We calculated ionisation energy, minimum direct gap and electron affinity for 10 films with (001) faces. The method was HSE06@PBE. The program was GPAW. The results are listed below. The input structures had been relaxed with PBEsol.

| crystal | crystal structure | film | ionisation energy (eV) | minimum direct gap (eV) | electron affinity (eV) |
|---|---|---|---|---|---|
| NaSb(001) | P2_1/c | 5.5 Å | 3.939 | 1.692 | 2.249 |
| Na2S(001) | Pnma | 4.2 Å | 3.764 | 2.471 | 1.294 |
| GaN(001) | rock salt | 12.7 Å | 5.367 | 2.743 | 4.174 |
| Zr3Hf3S4O8(001) | – | 8 Å, S at the surface | 7.585 | 3.407 | 4.224 |
| HfSO(001) | P2_13 | 8.4 Å | 5.778 | 3.535 | 2.463 |
| Zn2Te3O8(001) | C2/c | 17.3 Å | 7.035 | 4.823 | 2.212 |
| NaBr(001) | rock salt | 14.8 Å | 7.190 | 5.367 | 1.824 |
| RbCl(001) | rock salt | 9.8 Å | 7.056 | 6.050 | 1.007 |
| NaF(001) | rock salt | 11.6 Å | 8.631 | 7.756 | 0.874 |
| NaClO4(001) | Cmcm | 14.2 Å | 8.968 | 8.001 | 1.394 |

The ionisation energy ranges from 3.764 eV for Na2S(001) to 8.968 eV for NaClO4(001). The ionisation energies mostly follow the minimum direct gaps. A crystal with a larger minimum direct gap usually has a higher ionisation energy. Compare Zn2Te3O8(001) with Zr3Hf3S4O8(001). The minimum direct gap of Zn2Te3O8(001), 4.823 eV, is larger than the 3.407 eV of Zr3Hf3S4O8(001). The ionisation energy of Zn2Te3O8(001), 7.035 eV, is lower than the 7.585 eV of Zr3Hf3S4O8(001). This goes against the tendency.